Density of states near the Fermi level and change in volume per atom of point defects in crystals that contain indium

This table holds calculated values of density of states near the Fermi level and change in volume per atom for 12 point defects in crystals that contain indium. The calculations used r2SCAN and were run in the unnamed plane-wave code.

```
crystal,crystal structure,defect,DOS within 0.4 eV of the Fermi level (states/eV per atom),change in volume (%)
Nb2InC,P6_3/mmc,"Mo-doped, cell of 32 atoms",0.43,-0.59
InAs,rock salt,3.7% Si,0.50,-0.10
In2Pt,antifluorite,"Cd-doped, cell of 24 atoms",0.39,-0.07
LuInPd,P-62m,16.7% Sn,0.48,-0.25
Ti2InN,P6_3/mmc,"Hf-doped, cell of 32 atoms",0.50,1.18
Zr2InN,P6_3/mmc,12.5% P,0.40,2.91
InNi,CsCl type,"Pb-doped, cell of 32 atoms",0.46,0.90
Ca2In8Ag,P4/mmm,"Zn-doped, cell of 44 atoms",0.40,-0.97
In2Ag9Sn,P2/m,"Cu-doped, cell of 24 atoms",0.29,-1.33
Sc4InN3,P6_3/mmc,"V-doped, cell of 48 atoms",0.27,-1.30
In2Au,antifluorite,6.25% Ag,0.32,-0.77
LiIn3,Cu3Au type,"Ga-doped, cell of 32 atoms",0.34,-1.17
```

The change in volume per atom and the density of states near the Fermi level tend to move together. Where the change in volume per atom is larger, the density of states near the Fermi level is mostly higher too. Zr2InN with 12.5% P and InAs with 3.7% Si go against this tendency. Zr2InN with 12.5% P has the larger change in volume per atom (2.91 % against -0.10 %), yet its density of states near the Fermi level, 0.40 states/eV per atom, is lower than that of InAs with 3.7% Si, 0.50 states/eV per atom.